For 11 zinc-doped crystals I ran r2SCAN calculations in VASP 6.6.1. The table shows the resulting density of states near the Fermi level and maximum atomic spin moment.

| crystal | crystal structure | defect | DOS within 0.4 eV of the Fermi level (states/eV per atom) | max. spin moment of an atom (μB) |
|---|---|---|---|---|
| MgMn | CsCl type | Zn-doped, cell of 32 atoms | 0.395 | 4.12 |
| FePd3 | Cu3Au type | Zn-doped, cell of 32 atoms | 0.728 | 3.50 |
| MnGaCo2 | Heusler | Zn-doped, cell of 32 atoms | 0.770 | 3.18 |
| AlFeCo2 | Heusler | Zn-doped, cell of 32 atoms | 0.461 | 2.89 |
| Fe | fcc | Zn-doped, cell of 27 atoms | 0.839 | 2.89 |
| In4Co7Au | P2/m | Zn-doped, cell of 24 atoms | 0.649 | 2.13 |
| Co | fcc | Zn-doped, cell of 27 atoms | 0.736 | 1.88 |
| TiCo2Sn | Heusler | Zn-doped, cell of 32 atoms | 0.330 | 1.17 |
| CoSi | CsCl type | Zn-doped, cell of 32 atoms | 0.540 | 0.90 |
| AlNi7 | Fm-3m | Zn-doped, cell of 32 atoms | 0.998 | 0.76 |
| Cu4O3 | I4_1/amd | Zn-doped, cell of 28 atoms | 0.145 | 0.59 |

The density of states near the Fermi level tells you little about the maximum atomic spin moment in this table. I don't see a consistent pattern. The 3 crystals that contain iron have a mean maximum atomic spin moment of 3.09 μB, the others one of 1.84 μB. Zn-doped FePd3 and Zn-doped Co are a good example that a similar density of states near the Fermi level doesn't mean a similar maximum atomic spin moment. The density of states near the Fermi level values are 0.728 states/eV per atom and 0.736 states/eV per atom, the maximum atomic spin moment values 3.50 μB and 1.88 μB. I get the largest maximum atomic spin moment for Zn-doped MgMn, 4.12 μB, and the smallest maximum atomic spin moment for Zn-doped Cu4O3, 0.59 μB.